For 10 crystals of two elements I ran PET-OMat-S+D3(BJ) calculations in UPET 0.3.1. The table shows the resulting maximum zone-centre phonon frequency without LO shift and minimum optical phonon frequency. The mean atomic mass in the table is taken from the formula and is not a calculation result.

```
crystal  structure  max. phonon at Γ, no LO shift (cm⁻¹)  mean atomic mass (u)  min. optical phonon at Γ (cm⁻¹)
BaCl2         Pnma                                   204                    69                             33.8
Bi2Te3        R-3m                                   145                   160                             37.9
InS            R3m                                   287                    73                             44.3
BaSe3         C2/m                                   174                    94                             54.1
As2S3         C2/m                                   355                    49                             70.3
La2O3        P-3m1                                   438                    65                            100.8
TiO2      I4_1/amd                                   620                    27                            114.9
Ga2O3          R3m                                   682                    37                            123.6
MoSi2       P6_422                                   433                    51                            183.9
Al2O3          R3m                                   857                    20                            226.7
```

The minimum optical phonon frequency ranges from 33.8 cm⁻¹ for BaCl2 up to 226.7 cm⁻¹ for Al2O3. As a rough trend, the entries with a higher minimum optical phonon frequency also have a higher maximum zone-centre phonon frequency without LO shift.

It doesn't hold for every pair. For MoSi2 I get a minimum optical phonon frequency of 183.9 cm⁻¹ and a maximum zone-centre phonon frequency without LO shift of 433 cm⁻¹, for TiO2 a minimum optical phonon frequency of 114.9 cm⁻¹ and a maximum zone-centre phonon frequency without LO shift of 620 cm⁻¹, so MoSi2 has the higher minimum optical phonon frequency but its maximum zone-centre phonon frequency without LO shift is lower. The mean minimum optical phonon frequency is 141.5 cm⁻¹ among the 4 crystals that contain oxygen, against 70.7 cm⁻¹ among those that don't.